### A table of refractive index at 193 nm and minimum direct gap for crystals that contain sulfur

For 7 crystals that contain sulfur, the refractive index at 193 nm and minimum direct gap were computed with r2SCAN. The program used was VASP. The table summarises the results.

```json
[
  {"crystal": "Al2TeS2", "structure": "I4_1md", "refractive index at 193 nm": 2.41, "minimum direct gap (eV)": 3.27},
  {"crystal": "MgGe2SeS2", "structure": "I4/mmm", "refractive index at 193 nm": 1.62, "minimum direct gap (eV)": 0.68},
  {"crystal": "Mg2Zn3TeS4", "structure": "R3m", "refractive index at 193 nm": 2.37, "minimum direct gap (eV)": 0.69},
  {"crystal": "Cu2GeS3", "structure": "Cc", "refractive index at 193 nm": 2.28, "minimum direct gap (eV)": 0.45},
  {"crystal": "ZnCu2GeS4", "structure": "I-4", "refractive index at 193 nm": 2.82, "minimum direct gap (eV)": 1.03},
  {"crystal": "AlCuS2", "structure": "P6_3/mmc", "refractive index at 193 nm": 2.69, "minimum direct gap (eV)": 1.98},
  {"crystal": "MgSn2SeS2", "structure": "I4/mmm", "refractive index at 193 nm": 1.69, "minimum direct gap (eV)": 0.96}
]
```

The table suggests a connection between minimum direct gap and refractive index at 193 nm. Crystals with a larger minimum direct gap usually show a higher refractive index at 193 nm as well. The trend does not hold for Al2TeS2 and ZnCu2GeS4. Although the minimum direct gap of Al2TeS2 is larger (3.27 eV compared with 1.03 eV), its refractive index at 193 nm of 2.41 is lower than the 2.82 of ZnCu2GeS4. Whether all of these crystals can be made is a question that calculations of this kind do not answer. Some of them exist only on paper.